The table summarizes PBEsol results from VASP for the minimum optical phonon frequency, elastic constant C11, entropy at 298 K and elastic constant C12 of 12 crystals that contain thallium.

| crystal | structure | min. optical phonon at Γ (cm⁻¹) | C11 (GPa) | entropy at 298 K (J/(K·mol of atoms)) | C12 (GPa) |
|---|---|---|---|---|---|
| InTlTe2 | I4/mcm | 25.57 | 41 | 53.86 | 17.70 |
| TlPd3 | I4/mmm | 120.71 | 215 | 40.45 | 123.97 |
| TlBiSe2 | R-3m | 46.50 | 79 | 50.86 | 22.93 |
| TlNi2S2 | I4/mmm | 44.69 | 97 | 39.53 | 49.76 |
| YTlS2 | R-3m | 50.80 | 92 | 38.75 | 26.56 |
| LuTlTe2 | R-3m | 44.25 | 65 | 51.34 | 17.28 |
| Sc3TlB | Pm-3m | 97.84 | 171 | 32.46 | 37.31 |
| Tl2CdTe4 | I-4 | 36.63 | 33 | 51.20 | 18.37 |
| Li2MgTl | Heusler | 133.46 | 40 | 33.00 | 25.93 |
| Sc3TlC | Pm-3m | 117.38 | 232 | 27.70 | 42.42 |
| InTlS2 | R-3m | 46.51 | 92 | 40.99 | 38.48 |
| TlBiTe2 | R-3m | 49.16 | 69 | 54.79 | 16.98 |

Among these crystals, Li2MgTl has the highest minimum optical phonon frequency at 133.46 cm⁻¹, while InTlTe2 has the lowest at 25.57 cm⁻¹. In this set the minimum optical phonon frequency and the entropy at 298 K pull in opposite directions: where the minimum optical phonon frequency is higher, the entropy at 298 K is mostly lower.

Not every crystal follows this pattern. Compare TlBiTe2 and TlNi2S2, whose minimum optical phonon frequency values are 49.16 cm⁻¹ and 44.69 cm⁻¹, respectively. Although the minimum optical phonon frequency of TlBiTe2 is higher, its entropy at 298 K (54.79 J/(K·mol of atoms)) is higher than that of TlNi2S2 (39.53 J/(K·mol of atoms)). The tendency fails for TlPd3 and YTlS2 too. Here TlPd3 is the one with the higher minimum optical phonon frequency, 120.71 cm⁻¹ as opposed to 50.80 cm⁻¹, while its entropy at 298 K is higher than that of YTlS2 (40.45 J/(K·mol of atoms) and 38.75 J/(K·mol of atoms)). Splitting the table helps here: the 4 crystals that contain tellurium average 38.90 cm⁻¹ in minimum optical phonon frequency, the remaining ones 82.24 cm⁻¹.